Below are OFR2 values of volume per atom, formation energy and density for 13 crystals of three elements, obtained with VASP 6.6.1. The mean atomic mass is not a calculated result but follows from the formula.

| crystal | structure | volume per atom (Å³) | formation energy (eV/atom) | density (g/cm³) | mean atomic mass (u) |
|---|---|---|---|---|---|
| MgMoN2 | P6_3/mmc | 9.60 | -1.123 | 6.41 | 37 |
| Zn3BN3 | P4/mmm | 10.35 | -0.119 | 5.70 | 36 |
| Mo2AsN | Pmm2 | 13.07 | -0.191 | 8.92 | 70 |
| Cd3BN3 | P4/mmm | 13.39 | 0.048 | 6.91 | 56 |
| Ni3PtSi8 | Pm-3m | 13.79 | -0.352 | 5.98 | 50 |
| Ta2RuW | Heusler | 16.05 | -0.281 | 16.73 | 162 |
| TiAlAu | half-Heusler | 18.34 | -0.497 | 8.20 | 91 |
| Zn6SeS5 | P3m1 | 19.78 | -0.873 | 4.42 | 53 |
| MgZr2Ti | P4/mmm | 21.12 | -0.005 | 5.00 | 64 |
| BaMgGa3 | I-4m2 | 22.86 | -0.439 | 5.39 | 74 |
| PdPtTe4 | P-3m1 | 24.44 | -0.392 | 9.19 | 135 |
| Zn2HgTe3 | I2_12_12_1 | 27.04 | -0.259 | 7.31 | 119 |
| Lu2SnTe | I-42d | 38.08 | -0.457 | 6.50 | 149 |

The volume per atom is largest for Lu2SnTe, at 38.08 Å³, and smallest for MgMoN2, at 9.60 Å³. Where the volume per atom is larger, the mean atomic mass is usually higher too. BaMgGa3 and Ta2RuW run against this trend. The volume per atom of BaMgGa3 is larger (22.86 Å³ against 16.05 Å³), but its mean atomic mass is lower (74 u against 162 u).